The table below lists the band gaps of 8 crystals with the rock-salt structure that contain nitrogen, which we calculate with r2SCAN in Quantum ESPRESSO. We take the structures from an earlier relaxation with PBE. The mean atomic mass is not a calculated result. It follows from the formula.

\begin{tabular}{lrr}
\hline
crystal & mean atomic mass (u) & band gap (eV) \\
\hline
TiN & 30.94 & 0.0 \\
ZrN & 52.62 & 0.0 \\
MoN & 54.98 & 0.0 \\
HfN & 96.25 & 0.0 \\
ScN & 29.48 & 0.4 \\
YN & 51.46 & 0.6 \\
BN & 12.41 & 1.0 \\
AlN & 20.49 & 5.3 \\
\hline
\end{tabular}

As a rule, where the mean atomic mass is higher, the band gap is smaller. The tendency does not hold for YN and TiN. With 51.46 u against 30.94 u, YN has the higher mean atomic mass, yet its band gap (0.6 eV) is larger than that of TiN (0.0 eV).